### Computed density of states near the Fermi level and work function of sheets that contain tellurium

This table covers 9 sheets that contain tellurium. Their density of states near the Fermi level and work function were obtained from calculations with PBE in GPAW. The calculations start from structures that had already been relaxed with PBE+D3(BJ).

| crystal | form | DOS within 0.2 eV of the Fermi level (states/eV per atom) | work function (eV) |
|---|---|---|---|
| In2Te3 | single layer | 0.40 | 5.3 |
| TiSbTe2Se2 | 2 layers | 0.35 | 5.1 |
| Zr2HfSnTe8 | 2 layers | 0.32 | 5.0 |
| ZrTe2 | single layer | 0.33 | 4.7 |
| ZrHfNbTe6 | 2 layers | 0.53 | 4.7 |
| PtTe | 2 layers | 0.47 | 4.5 |
| WMoTe4 | 2 layers | 0.23 | 4.4 |
| WTe2 | single layer | 0.17 | 4.4 |
| FeTe | 2 layers | 0.64 | 4.2 |

The work function does not follow the density of states near the Fermi level in any evident manner here. Of all entries, the highest density of states near the Fermi level belongs to FeTe (0.64 states/eV per atom) and the lowest density of states near the Fermi level to WTe2 (0.17 states/eV per atom).